Here we report the density of states near the Fermi level and net spin moment per atom for 14 films with (001) faces, all calculated with r2SCAN using the unnamed code. A prior relaxation with PBEsol provides the crystal structures for these calculations.

| crystal | crystal structure | film | DOS within 0.2 eV of the Fermi level (states/eV per atom) | net moment per atom (μB) |
|---|---|---|---|---|
| Ti3O5(001) | Cmcm | 9.9 Å | 0.350 | 0.053 |
| BaSrVO4(001) | – | 13 Å, Ba at the surface | 0.280 | 0.142 |
| CoS2(001) | Pa-3 | 8.1 Å | 0.265 | 0.333 |
| NbMnSi2(001) | P2_1 | 14.3 Å | 0.507 | 0.402 |
| CoCu3(001) | Cmcm | 5.3 Å | 0.508 | 0.479 |
| FeMoSi2(001) | P2_1 | 14.0 Å | 0.535 | 0.548 |
| MnReGe2(001) | P2_1 | 14.4 Å | 0.525 | 0.610 |
| CoRh2Ru(001) | – | 8 Å, Ru at the surface | 1.324 | 0.782 |
| Ni4Pt3Ru2(001) | – | 12 Å, Ru at the surface | 1.106 | 0.801 |
| MnSi(001) | P2_13 | 11.2 Å | 0.570 | 1.022 |
| MnSe2(001) | Pa-3 | 11.6 Å | 0.380 | 1.024 |
| CoRh(001) | – | 8 Å, Co at the surface | 1.091 | 1.417 |
| MnCo3Ru2(001) | – | 12 Å, Mn at the surface | 1.032 | 1.446 |
| Co4Ru(001) | C2/m | 15.8 Å | 0.868 | 1.640 |

The net spin moment per atom ranges from 0.053 μB for Ti3O5(001) to 1.640 μB for Co4Ru(001). As a rule, though not without exceptions, the net spin moment per atom is larger where the density of states near the Fermi level is higher. FeMoSi2(001) and MnSe2(001) run against this tendency: FeMoSi2(001) has the higher density of states near the Fermi level (0.535 states/eV per atom against 0.380 states/eV per atom), yet its net spin moment per atom is smaller (0.548 μB against 1.024 μB). CoRh2Ru(001) also breaks the tendency: its density of states near the Fermi level of 1.324 states/eV per atom is higher than the 0.868 states/eV per atom of Co4Ru(001), yet its net spin moment per atom of 0.782 μB is smaller than the 1.640 μB of Co4Ru(001).